## Computed lattice parameter a and density for crystals with the diamond structure

All lattice parameter a and density values for the 13 crystals with the diamond structure below were calculated in VASP at the PBEsol level.

| crystal | a (Å) | density (g/cm³) |
|---|---|---|
| V | 5.205 | 4.8 |
| Lu | 7.185 | 6.3 |
| Ag | 6.045 | 6.5 |
| O | 4.336 | 2.6 |
| C | 3.555 | 3.5 |
| Zr | 6.149 | 5.2 |
| Ga | 5.758 | 4.9 |
| Hf | 6.356 | 9.2 |
| Zn | 5.665 | 4.8 |
| Ni | 5.001 | 6.2 |
| F | 4.761 | 2.3 |
| Bi | 7.122 | 7.7 |
| In | 6.564 | 5.4 |

At one end of the range stands Lu, whose lattice parameter a of 7.185 Å is the largest in the table, and at the other end C, with 3.555 Å. In general, a higher density goes along with a larger lattice parameter a in this set.

The tendency does not hold for every pair. Ag has the higher density (6.5 g/cm³ against 5.4 g/cm³ for In), yet its lattice parameter a of 6.045 Å is smaller than that of In, at 6.564 Å. Similar densities, 6.3 g/cm³ for Lu and 6.2 g/cm³ for Ni, go here with distinctly different lattice parameters a, 7.185 Å and 5.001 Å.